**Crystals that contain nitrogen: density of states near the Fermi level and volume per atom**

For this part of the report, 12 crystals that contain nitrogen were calculated with r2SCAN+D3(BJ) in the unnamed plane-wave code, and their density of states near the Fermi level and volume per atom are given in the table.

```
crystal            DOS within 0.2 eV of the Fermi level (states/eV per atom)  volume per atom (Å³)
ZnGeN2 (P-6m2)                                                           0.3                12.571
GaBSbN (P-6m2)                                                           0.1                18.963
Hf2TiTaN2 (Amm2)                                                         0.4                13.926
HfTi3N4 (I4/mmm)                                                         0.4                 9.979
MoN (zinc blende)                                                        1.0                12.287
Ti3CN2 (P-3m1)                                                           0.4                 9.569
Al2InAsN2 (P3m1)                                                         0.1                15.652
Hf4N3 (I4/mmm)                                                           0.4                13.108
CaGaN (P4/nmm)                                                           0.1                15.587
AlGa2As2N (P3m1)                                                         0.0                18.139
Sr2N (R-3m)                                                              0.3                29.151
Al2In2As3N (Amm2)                                                        0.1                21.451
```

Crystals with a higher density of states near the Fermi level tended to have a smaller volume per atom. This did not hold for Sr2N and Al2InAsN2. The density of states near the Fermi level of Sr2N was higher, 0.3 states/eV per atom against 0.1 states/eV per atom, yet its volume per atom was larger, 29.151 Å³ against 15.652 Å³.

Hf2TiTaN2 and ZnGeN2 likewise went against the tendency. In our results Hf2TiTaN2 showed the higher density of states near the Fermi level (0.4 states/eV per atom versus 0.3 states/eV per atom) together with a larger volume per atom (13.926 Å³ versus 12.571 Å³). The 3 crystals that contain titanium had a mean volume per atom of 11.158 Å³, while the mean for the remaining crystals was 17.434 Å³.